**Crystals of space group C2/m that contain germanium: band gaps**

Calculations with WC in SIESTA give the band gaps shown here. The set holds 6 crystals of space group C2/m that contain germanium. The structures were relaxed beforehand with PBEsol, a different method. The formula fixes the mean atomic mass. It is not an output of the calculations.

<table>
<tr><th>crystal</th><th>band gap (eV)</th><th>mean atomic mass (u)</th></tr>
<tr><td>MgGeO3</td><td>2.4</td><td>29.0</td></tr>
<tr><td>Ba2Ni5Ge4</td><td>0.0</td><td>78.1</td></tr>
<tr><td>Al2Ga2GeO8</td><td>2.9</td><td>30.3</td></tr>
<tr><td>Pt4SiGe</td><td>0.0</td><td>146.8</td></tr>
<tr><td>Si3GeO8</td><td>3.7</td><td>23.7</td></tr>
<tr><td>Ge3Sn</td><td>0.0</td><td>84.1</td></tr>
</table>

Mean atomic mass and band gap tend to move in opposite directions. Where the mean atomic mass is higher, the band gap is mostly smaller. One exception is Al2Ga2GeO8 compared with MgGeO3. The mean atomic mass of Al2Ga2GeO8 is higher (30.3 u against 29.0 u). Its band gap, 2.9 eV, is still larger than the 2.4 eV of MgGeO3. A mean band gap of 3.0 eV holds for the 3 crystals that contain oxygen. The remaining crystals average 0.0 eV.